## Formation energy and volume per atom for crystals that contain gallium

The table lists the formation energy and volume per atom of 9 crystals that contain gallium, calculated with r2SCAN in VASP.

| crystal | formation energy (eV/atom) | volume per atom (Å³) |
|---|---|---|
| Ga2O3 (C2/m) | -2.11 | 10.6 |
| ScGaBN3 (P3m1) | -0.76 | 10.6 |
| Sc3Ga2InN6 (C2) | -1.10 | 11.0 |
| AlGa7N8 (Cm) | -0.80 | 11.3 |
| LiGa2Ge (Heusler) | 0.05 | 17.6 |
| GaAlP2 (P-4m2) | -0.63 | 20.4 |
| Ga4TeSeS2 (Amm2) | -0.43 | 23.9 |
| GaSb (P4/mmm) | 0.20 | 25.3 |
| AlGa2InSb3As (Cm) | -0.26 | 28.9 |

Of the crystals, 3 contain nitrogen. Their mean volume per atom is 11.0 Å³, against 21.1 Å³ for the rest. Formation energy and volume per atom tend to rise together: a higher formation energy mostly means a larger volume per atom. LiGa2Ge is an exception: its formation energy is higher than that of Ga4TeSeS2 (0.05 eV/atom against -0.43 eV/atom), yet its volume per atom is smaller (17.6 Å³ against 23.9 Å³).